Calculated product of resistivity and mean free path and lattice parameter c of crystals of space group P2/m

The table below lists the product of resistivity and mean free path and lattice parameter c of 10 crystals of space group P2/m, all calculated with PBEsol in the unnamed code.

```
crystal	resistivity × mean free path (×10⁻¹⁶ Ω m²)	c (Å)
TiMo3	7.2	5.144
WMo3	6.5	5.203
NbMo3	7.6	5.239
TiNbMo2	5.9	5.254
TaWMo2	9.2	5.258
NbWMo2	8.4	5.269
TiTaMo2	5.5	5.271
Al5Co	13.4	6.504
Al5Cu	6.9	6.840
Al5Ag	7.7	7.077
```

The product of resistivity and mean free path spans a range from 5.5 ×10⁻¹⁶ Ω m² for TiTaMo2 to 13.4 ×10⁻¹⁶ Ω m² for Al5Co. The lattice parameter c does not follow the product of resistivity and mean free path in any recognisable way across this set. It is instructive to look at NbMo3 and Al5Ag. Their product of resistivity and mean free path hardly differs (7.6 ×10⁻¹⁶ Ω m², 7.7 ×10⁻¹⁶ Ω m²), but the lattice parameter c of NbMo3 is 5.239 Å and that of Al5Ag is 7.077 Å.